For this exercise we take 11 crystals that contain selenium and tabulate their volume per atom and density. Every value was calculated with rev-vdW-DF2, using VASP 6.6.1.

```
crystal,structure,volume per atom (Å³),density (g/cm³)
Ta2WSe4S2,P3m1,21.250,8.038
MoSnSe2S2,P-6m2,21.352,5.661
Ge8TeSe3S4,Cm,22.849,4.877
PtSnSe4,P2_1/m,23.753,7.337
GeSn4Se8S2,P3m1,24.847,5.540
ZnPb2Se3,I4/mmm,26.531,7.476
CdPbSe2,Pmn2_1,27.438,7.225
Sn3Sb6Te7Se5,P1,30.373,6.183
GaTlTeSe,R3m,30.628,6.515
Sb2Te2Se,Cm,30.780,6.233
Sn6Te5Se,Amm2,31.009,6.378
```

The largest volume per atom in the table belongs to Sn6Te5Se, at 31.009 Å³, and the smallest to Ta2WSe4S2, at 21.250 Å³. No clear tendency links the volumes per atom to the densities of these crystals. Dividing the mean atomic mass, in u, by the volume per atom, in Å³, and multiplying by 1.6605 gives the density in g/cm³. Ta2WSe4S2 and MoSnSe2S2 have almost the same volume per atom, 21.250 Å³ and 21.352 Å³, but clearly different densities: 8.038 g/cm³ and 5.661 g/cm³. Averaged over the 4 crystals that contain sulfur, the volume per atom comes to 22.575 Å³, compared with 28.645 Å³ for the rest.